We report here the density, Fermi velocity and lattice parameter a of 6 crystals with the Heusler structure that contain tin. Each value comes from a WC calculation run in Quantum ESPRESSO.

| crystal | density (g/cm³) | mean Fermi velocity (×10⁵ m/s) | a (Å) |
|---|---|---|---|
| MgNi2Sn | 7.583 | 6.6 | 6.1099 |
| Ni2AgSn | 10.044 | 6.3 | 6.1044 |
| ZrCo2Sn | 9.089 | 3.6 | 6.2107 |
| ZrNi2Sn | 8.968 | 3.7 | 6.2354 |
| MnNi2Sn | 9.033 | 4.6 | 5.9814 |
| ZrRh2Sn | 10.241 | 2.9 | 6.4606 |

There is a general tendency for the Fermi velocity to be lower in crystals whose lattice parameter a is larger. An exception is found in MgNi2Sn and MnNi2Sn. The lattice parameter a is 6.1099 Å for MgNi2Sn and 5.9814 Å for MnNi2Sn, so MgNi2Sn has the larger lattice parameter a, while its Fermi velocity, 6.6 ×10⁵ m/s, is higher than that of MnNi2Sn, 4.6 ×10⁵ m/s. The 3 crystals that contain zirconium have a mean Fermi velocity of 3.4 ×10⁵ m/s, the others one of 5.8 ×10⁵ m/s. Among these crystals, MgNi2Sn has the highest Fermi velocity (6.6 ×10⁵ m/s), while ZrRh2Sn has the lowest (2.9 ×10⁵ m/s).